This table holds calculated ionisation energy and band gap for 12 films that contain phosphorus. I ran the calculations in VASP at the r2SCAN+D3(BJ) level. All calculations start from structures that I relaxed earlier with PBE.

```json
[
  {"crystal": "Al4SbAsP2(11-20)", "crystal structure": "R3m", "film": "6.1 Å", "ionisation energy (eV)": 5.3, "band gap (eV)": 0.3},
  {"crystal": "Tl2AsP(110)", "crystal structure": "–", "film": "9 Å, P at the surface", "ionisation energy (eV)": 5.1, "band gap (eV)": 0.5},
  {"crystal": "Ga3SbAsP(010)", "crystal structure": "Cm", "film": "6.2 Å", "ionisation energy (eV)": 5.2, "band gap (eV)": 0.5},
  {"crystal": "In2PN(11-20)", "crystal structure": "P3m1", "film": "7.8 Å", "ionisation energy (eV)": 5.4, "band gap (eV)": 0.8},
  {"crystal": "In3SbP2(100)", "crystal structure": "I-4m2", "film": "8.8 Å", "ionisation energy (eV)": 4.9, "band gap (eV)": 0.9},
  {"crystal": "AlIn2AsP2(11-20)", "crystal structure": "P3m1", "film": "6.2 Å", "ionisation energy (eV)": 5.5, "band gap (eV)": 0.9},
  {"crystal": "Al3AsP2(100)", "crystal structure": "I-4m2", "film": "9.9 Å", "ionisation energy (eV)": 5.8, "band gap (eV)": 1.2},
  {"crystal": "In2AsP(100)", "crystal structure": "Pmn2_1", "film": "8.6 Å", "ionisation energy (eV)": 5.3, "band gap (eV)": 1.3},
  {"crystal": "Al3As2P(11-20)", "crystal structure": "P3m1", "film": "8.0 Å", "ionisation energy (eV)": 5.8, "band gap (eV)": 1.5},
  {"crystal": "Al2Ga3P5(11-20)", "crystal structure": "R3m", "film": "7.8 Å", "ionisation energy (eV)": 5.8, "band gap (eV)": 1.6},
  {"crystal": "AlInSbP(11-20)", "crystal structure": "P3m1", "film": "4.3 Å", "ionisation energy (eV)": 5.5, "band gap (eV)": 1.8},
  {"crystal": "Al2AsP(11-20)", "crystal structure": "P3m1", "film": "7.9 Å", "ionisation energy (eV)": 5.9, "band gap (eV)": 2.1}
]
```

As a rule, the band gap and the ionisation energy rise together in this table, though not in every case. One deviation concerns In3SbP2(100) and Al4SbAsP2(11-20): with 0.9 eV against 0.3 eV, In3SbP2(100) has the larger band gap, yet its ionisation energy, 4.9 eV, is lower than the 5.3 eV of Al4SbAsP2(11-20). I find another exception in In2AsP(100) versus AlIn2AsP2(11-20). The band gap is larger for In2AsP(100), 1.3 eV against 0.9 eV, but the ionisation energy of In2AsP(100) (5.3 eV) is lower than that of AlIn2AsP2(11-20) (5.5 eV).